For 16 crystals of space group Imm2, the density of states near the Fermi level and density given below were calculated with PBEsol using CP2K.

```
crystal     DOS within 0.2 eV of the Fermi level (states/eV per atom)  density (g/cm³)
TaNbAsP                                                         0.158              9.6
TaVN2                                                           0.102             11.3
KLaRu2O6                                                        0.503              6.6
TaWN2                                                           0.338             15.8
CoIrRuSi6                                                       0.341              6.8
Au2GeS3                                                         0.268              7.2
HfTiW2Mo2                                                       0.490             12.6
SrCaTa2O6                                                       0.247              7.7
TaMoN2                                                          0.340             12.3
TaCrN2                                                          0.555             11.6
Ge9Pb                                                           0.080              5.6
LiInCuS3                                                        0.387              4.2
TaNbN2                                                          0.084             11.7
Si3Ge4Sn2C                                                      0.127              4.7
SrCaNb2O6                                                       0.283              5.3
TiCoRuSi6                                                       0.247              4.9
```

No consistent trend connects the density with the density of states near the Fermi level in this table. The density ranges from 4.2 g/cm³ for LiInCuS3 to 15.8 g/cm³ for TaWN2. TaCrN2 and TaNbN2 have nearly the same density (11.6 g/cm³ and 11.7 g/cm³) but clearly different values of the density of states near the Fermi level, at 0.555 states/eV per atom and 0.084 states/eV per atom. Along the series TaCrN2 11.6 g/cm³, TaMoN2 12.3 g/cm³, TaWN2 15.8 g/cm³, in which a single element descends one group, each step gives a higher value of the density.